# Crystals of three elements: calculated density and effective electron mass

The table lists the density and effective electron mass of 7 crystals of three elements, calculated with WC in Quantum ESPRESSO 7.5.

```
crystal         structure  density (g/cm³)  electron mass (mₑ)
GaCuO2           P6_3/mmc            6.253               0.469
YAlO3    cubic perovskite            5.449               0.447
SrTiO3   cubic perovskite            5.150               0.543
TiGeO3   cubic perovskite            4.930               0.274
ZrSO         half-Heusler            4.917               0.431
B2PN                P-4m2            3.205               0.249
Al2PN              Pmc2_1            2.782               0.242
```

SrTiO3 has the largest effective electron mass in the table, at 0.543 mₑ, while Al2PN has the smallest, at 0.242 mₑ. There is a broad tendency for the effective electron mass and the density to rise together, with some exceptions. The tendency does not hold for SrTiO3 and GaCuO2. Although SrTiO3 has a larger effective electron mass (0.543 mₑ, against 0.469 mₑ for GaCuO2), its density of 5.150 g/cm³ is lower than the 6.253 g/cm³ of GaCuO2.